For 19 crystals of two elements, the table gives the formation energy and Fermi velocity as we calculate them with r2SCAN, using VASP. We add the mean atomic mass from the formula. It is not a result of the calculations.

| crystal | formation energy (eV/atom) | mean atomic mass (u) | mean Fermi velocity (×10⁵ m/s) |
|---|---|---|---|
| MgCd3 (Cu3Au type) | -0.0466 | 90 | 12.8 |
| BP (rock salt) | 0.7281 | 21 | 11.7 |
| Mg2Pb (CdI2 type) | -0.0208 | 85 | 11.2 |
| InSn3 (Fm-3m) | 0.1985 | 118 | 11.0 |
| Al2Pd (antifluorite) | -0.6409 | 53 | 11.0 |
| BaAu2 (P6/mmm) | -0.8279 | 177 | 7.4 |
| NiSn (NiAs type) | -0.2173 | 89 | 7.2 |
| Al3Mo (P4/mmm) | -0.0568 | 44 | 6.4 |
| PdSe (zinc blende) | -0.1205 | 93 | 6.4 |
| NbRh (P4/mmm) | -0.4597 | 98 | 6.3 |
| AgW2 (Fmmm) | 0.4683 | 159 | 5.4 |
| YS (NiAs type) | -2.1637 | 60 | 5.1 |
| VCl (rock salt) | -0.2587 | 43 | 3.9 |
| YNb (CsCl type) | 0.6546 | 91 | 3.7 |
| TiPd (R-3m) | -0.3573 | 77 | 3.1 |
| HfTi3 (P-6m2) | 0.0400 | 81 | 3.0 |
| ZrAg (CsCl type) | 0.0539 | 100 | 2.8 |
| Sc3Zn (Cu3Au type) | -0.1169 | 50 | 2.0 |
| EuSe (rock salt) | -2.3548 | 115 | 1.5 |

We find no clear link between formation energy and Fermi velocity here. EuSe gives the lowest Fermi velocity we find in this table, 1.5 ×10⁵ m/s, while MgCd3 gives the highest Fermi velocity, 12.8 ×10⁵ m/s.